For 13 crystals of four elements, the density and maximum zone-centre phonon frequency without LO shift were calculated with SevenNet-l3i5, using SevenNet, and are collected in the following table. The mean atomic mass is not a result of the calculations but follows directly from the formula.

| crystal | structure | density (g/cm³) | mean atomic mass (u) | max. phonon at Γ, no LO shift (cm⁻¹) |
|---|---|---|---|---|
| KAg2SbTe4 | I-42m | 5.0 | 110.9 | 173.78 |
| MgZnSn2O4 | P3m1 | 5.1 | 48.9 | 531.56 |
| Hf2Ga2InN5 | R-3m | 9.0 | 68.1 | 590.37 |
| AlGaHg2O4 | P-3m1 | 8.9 | 70.2 | 610.75 |
| SrCeNiO4 | I4mm | 6.3 | 50.1 | 634.31 |
| Hf2NbPb3O9 | P4/mmm | 9.5 | 81.0 | 638.30 |
| MnFeAs2O6 | R3m | 4.4 | 35.7 | 717.02 |
| SrZrAl2O6 | I-42m | 5.2 | 32.9 | 719.98 |
| LaScAl2O6 | I-42m | 5.3 | 33.4 | 725.96 |
| YScAl2O6 | P-3m1 | 4.2 | 28.4 | 752.22 |
| KScZr2O6 | Amm2 | 4.1 | 36.2 | 758.75 |
| Ca2ZrSnO6 | I4/m | 4.8 | 38.6 | 781.00 |
| CaZrTi2O6 | Fm-3m | 4.6 | 32.3 | 833.61 |

The maximum zone-centre phonon frequency without LO shift ranges from 173.78 cm⁻¹ for KAg2SbTe4 to 833.61 cm⁻¹ for CaZrTi2O6. A tendency can be seen for the mean atomic mass to be lower where the maximum zone-centre phonon frequency without LO shift is higher. Against this tendency, Hf2NbPb3O9 has a higher maximum zone-centre phonon frequency without LO shift than MgZnSn2O4 (638.30 cm⁻¹ against 531.56 cm⁻¹) and still a higher mean atomic mass (81.0 u against 48.9 u). The 4 crystals that contain zirconium have a mean maximum zone-centre phonon frequency without LO shift of 773.34 cm⁻¹, and the others one of 597.14 cm⁻¹.